Results for crystals of two elements: density of states near the Fermi level and Fermi velocity

For 11 crystals of two elements, the density of states near the Fermi level and Fermi velocity were calculated with SCAN, using GPAW, and are collected in the table below. All crystal structures had first been relaxed with PBEsol, and the calculations start from these. The mean atomic mass is not a result of the calculations. It follows directly from the chemical formula.

| crystal | DOS within 0.2 eV of the Fermi level (states/eV per atom) | mean atomic mass (u) | mean Fermi velocity (×10⁵ m/s) |
|---|---|---|---|
| CoSi2 (fluorite) | 0.3 | 38.4 | 7.88 |
| InCo (CsCl type) | 0.6 | 86.9 | 5.66 |
| SiPb (I-4m2) | 0.4 | 117.6 | 12.76 |
| CrAl2 (P6/mmm) | 0.6 | 35.3 | 2.55 |
| CoSi (NiAs type) | 0.5 | 43.5 | 5.75 |
| AlPd (CsCl type) | 0.3 | 66.7 | 10.38 |
| TiAs (NiAs type) | 0.8 | 61.4 | 2.96 |
| Cd2Pt (antifluorite) | 0.3 | 140.0 | 10.96 |
| SiGe (I-4m2) | 0.3 | 50.4 | 13.89 |
| TiNi (CsCl type) | 1.2 | 53.3 | 3.74 |
| NbN (rock salt) | 0.5 | 53.5 | 8.90 |

The Fermi velocity ranges from 2.55 ×10⁵ m/s for CrAl2 to 13.89 ×10⁵ m/s for SiGe. As a tendency, a higher Fermi velocity goes with a lower density of states near the Fermi level. A few crystals may depart from it. Compare SiPb with CoSi2: the Fermi velocity is higher for SiPb (12.76 ×10⁵ m/s) than for CoSi2 (7.88 ×10⁵ m/s), while the density of states near the Fermi level of SiPb (0.4 states/eV per atom) is higher than that of CoSi2 (0.3 states/eV per atom). This is an exception to the tendency. Averaged over the 4 crystals that contain silicon, the Fermi velocity comes to 10.07 ×10⁵ m/s, compared with 6.45 ×10⁵ m/s for the rest.